# Table of density, volume per atom and formation energy for crystals that contain boron

The table lists the density, volume per atom and formation energy of 20 crystals that contain boron, calculated with SevenNet-l3i5 in SevenNet 0.13.0. The column of mean atomic mass is derived from the formula and is not a result of the calculations.

```json
[
  {"crystal": "AlGaBN3", "structure": "P3m1", "mean atomic mass (u)": 25, "density (g/cm³)": 4.4, "volume per atom (Å³)": 9.40, "formation energy (eV/atom)": -0.729},
  {"crystal": "ScB4As5", "structure": "R3m", "mean atomic mass (u)": 46, "density (g/cm³)": 4.9, "volume per atom (Å³)": 15.79, "formation energy (eV/atom)": -0.110},
  {"crystal": "GaBAsN", "structure": "P3m1", "mean atomic mass (u)": 42, "density (g/cm³)": 5.4, "volume per atom (Å³)": 13.09, "formation energy (eV/atom)": -0.188},
  {"crystal": "ScB3N4", "structure": "Cm", "mean atomic mass (u)": 17, "density (g/cm³)": 3.3, "volume per atom (Å³)": 8.51, "formation energy (eV/atom)": -1.023},
  {"crystal": "FeNiMo4B4", "structure": "C2/m", "mean atomic mass (u)": 54, "density (g/cm³)": 8.6, "volume per atom (Å³)": 10.41, "formation energy (eV/atom)": -0.501},
  {"crystal": "Mn2GaB", "structure": "Pmn2_1", "mean atomic mass (u)": 48, "density (g/cm³)": 7.2, "volume per atom (Å³)": 10.97, "formation energy (eV/atom)": -0.088},
  {"crystal": "B3AsPN", "structure": "P3m1", "mean atomic mass (u)": 25, "density (g/cm³)": 4.0, "volume per atom (Å³)": 10.56, "formation energy (eV/atom)": -0.076},
  {"crystal": "LiBTe2", "structure": "P3m1", "mean atomic mass (u)": 68, "density (g/cm³)": 4.9, "volume per atom (Å³)": 22.98, "formation energy (eV/atom)": -0.077},
  {"crystal": "Cr3FeCoMoB4", "structure": "Pm", "mean atomic mass (u)": 41, "density (g/cm³)": 7.3, "volume per atom (Å³)": 9.29, "formation energy (eV/atom)": -0.423},
  {"crystal": "NaLi3B4O8", "structure": "P1", "mean atomic mass (u)": 13, "density (g/cm³)": 2.0, "volume per atom (Å³)": 10.92, "formation energy (eV/atom)": -2.340},
  {"crystal": "MnCr4FeB4", "structure": "P4/m", "mean atomic mass (u)": 36, "density (g/cm³)": 6.7, "volume per atom (Å³)": 8.93, "formation energy (eV/atom)": -0.482},
  {"crystal": "LiBC", "structure": "P6_3/mmc", "mean atomic mass (u)": 10, "density (g/cm³)": 2.1, "volume per atom (Å³)": 7.67, "formation energy (eV/atom)": -0.430},
  {"crystal": "B4PN3", "structure": "P-43m", "mean atomic mass (u)": 15, "density (g/cm³)": 3.4, "volume per atom (Å³)": 7.05, "formation energy (eV/atom)": -0.618},
  {"crystal": "In3BN4", "structure": "P3m1", "mean atomic mass (u)": 51, "density (g/cm³)": 6.3, "volume per atom (Å³)": 13.61, "formation energy (eV/atom)": 0.215},
  {"crystal": "AlIn2BN4", "structure": "I-4", "mean atomic mass (u)": 40, "density (g/cm³)": 5.8, "volume per atom (Å³)": 11.48, "formation energy (eV/atom)": -0.416},
  {"crystal": "B2SbAs", "structure": "R3m", "mean atomic mass (u)": 55, "density (g/cm³)": 5.7, "volume per atom (Å³)": 15.85, "formation energy (eV/atom)": 0.206},
  {"crystal": "InBSbP", "structure": "Pmm2", "mean atomic mass (u)": 70, "density (g/cm³)": 5.5, "volume per atom (Å³)": 20.88, "formation energy (eV/atom)": 0.041},
  {"crystal": "B4SbP3", "structure": "Amm2", "mean atomic mass (u)": 32, "density (g/cm³)": 4.1, "volume per atom (Å³)": 13.16, "formation energy (eV/atom)": -0.183},
  {"crystal": "AlCu2B2", "structure": "Cmmm", "mean atomic mass (u)": 35, "density (g/cm³)": 5.6, "volume per atom (Å³)": 10.41, "formation energy (eV/atom)": 0.105},
  {"crystal": "AlRe2B2", "structure": "Cmmm", "mean atomic mass (u)": 84, "density (g/cm³)": 12.6, "volume per atom (Å³)": 11.13, "formation energy (eV/atom)": -0.226}
]
```

The volume per atom ranges from 7.05 Å³ for B4PN3 to 22.98 Å³ for LiBTe2. Crystals with a larger volume per atom mostly have a higher mean atomic mass as well. Compare B4SbP3 with FeNiMo4B4: the volume per atom is 13.16 Å³ and 10.41 Å³, so B4SbP3 has the larger volume per atom. The mean atomic mass of B4SbP3 (32 u) is nevertheless lower than that of FeNiMo4B4 (54 u). Another counterexample: the volume per atom is larger for NaLi3B4O8 (10.92 Å³) than for MnCr4FeB4 (8.93 Å³), whereas the mean atomic mass is lower for NaLi3B4O8 (13 u) than for MnCr4FeB4 (36 u). For NaLi3B4O8, the volume per atom is 10.92 Å³ and the mean atomic mass is 13 u. For AlRe2B2, these are 11.13 Å³ and 84 u. The volume per atom is nearly the same, the mean atomic mass clearly is not. For the 3 crystals that contain antimony, the volume per atom averages 16.63 Å³, compared with 11.31 Å³ for all others.

Calculations of this kind do not show whether all of these crystals can be made. Some of them exist only on paper.